The following table contains calculated values of the minimum direct gaps for 14 crystals that contain oxygen. The calculations were performed in VASP with optB86b-vdW. The crystal structures used here had previously been relaxed with PBE. The mean atomic mass listed in the table is obtained from the formula and not from the calculations.

| crystal | structure | minimum direct gap (eV) | mean atomic mass (u) |
|---|---|---|---|
| TaSbO4 | Cmmm | 1.0 | 61.12 |
| TaAsO4 | Cmmm | 1.2 | 53.31 |
| TaBiO4 | Cmmm | 1.8 | 75.65 |
| SrMoGeO6 | P312 | 2.0 | 39.13 |
| Sr2ZrTiO6 | Pmna | 2.0 | 41.03 |
| PbZrO3 | I4/mcm | 2.3 | 69.28 |
| NaCa2Ta3O10 | P4/mmm | 2.6 | 50.37 |
| Ta2O5 | Cmmm | 2.8 | 63.13 |
| Li2WGeO6 | R-3 | 3.0 | 36.63 |
| LaScAl2O6 | P2_1/c | 3.8 | 33.38 |
| NaNbO3 | R-3 | 4.1 | 32.78 |
| Sc3AlO6 | R3 | 4.4 | 25.78 |
| ScAlO3 | R32 | 4.5 | 23.99 |
| SiO2 | P4_12_12 | 5.4 | 20.03 |

As a rule, though not without exceptions, the crystals with the higher mean atomic mass are those with the smaller minimum direct gap. One exception is Ta2O5, compared with SrMoGeO6. Although the mean atomic mass of Ta2O5 is higher (63.13 u against 39.13 u), its minimum direct gap (2.8 eV) is larger than that of SrMoGeO6 (2.0 eV).